### Data on gap between filled and empty levels and substitution energy for chromium-doped crystals

This table gives the gap between filled and empty levels and substitution energy of 10 chromium-doped crystals. Every value was computed with r2SCAN using VASP.

```
crystal     crystal structure                             defect  gap between filled and empty levels (eV)  substitution energy (eV)
MgO                 rock salt         Cr-doped, cell of 54 atoms                                     1.046                      3.14
WMoTe4                      –  Cr-doped, sheet, cell of 36 atoms                                     0.879                      0.43
Si2SnN4                    Pm         Cr-doped, cell of 28 atoms                                     0.789                      2.88
ZnSnP2                  I-42d         Cr-doped, cell of 32 atoms                                     0.440                      0.77
CuSbS2                   Pnma         Cr-doped, cell of 32 atoms                                     0.294                      0.18
Cu2ZnSnS4               I-42m         Cr-doped, cell of 40 atoms                                     0.175                      0.71
CoCu2SnS4               I-42m         Cr-doped, cell of 32 atoms                                     0.000                      0.03
NiMoO4                   P2/c         Cr-doped, cell of 24 atoms                                     0.000                     −2.09
Cu2ZnSnSe4                I-4         Cr-doped, cell of 32 atoms                                     0.000                      0.25
MnSnO3                    R-3         Cr-doped, cell of 40 atoms                                     0.000                     −0.88
```

Gap between filled and empty levels and substitution energy tend to rise together here: where the gap between filled and empty levels is larger, the substitution energy is usually higher too. For Cr-doped WMoTe4 (gap between filled and empty levels 0.879 eV, substitution energy 0.43 eV) and Cr-doped ZnSnP2 (gap between filled and empty levels 0.440 eV, substitution energy 0.77 eV), the tendency fails: the larger gap between filled and empty levels belongs to Cr-doped WMoTe4, yet its substitution energy is lower.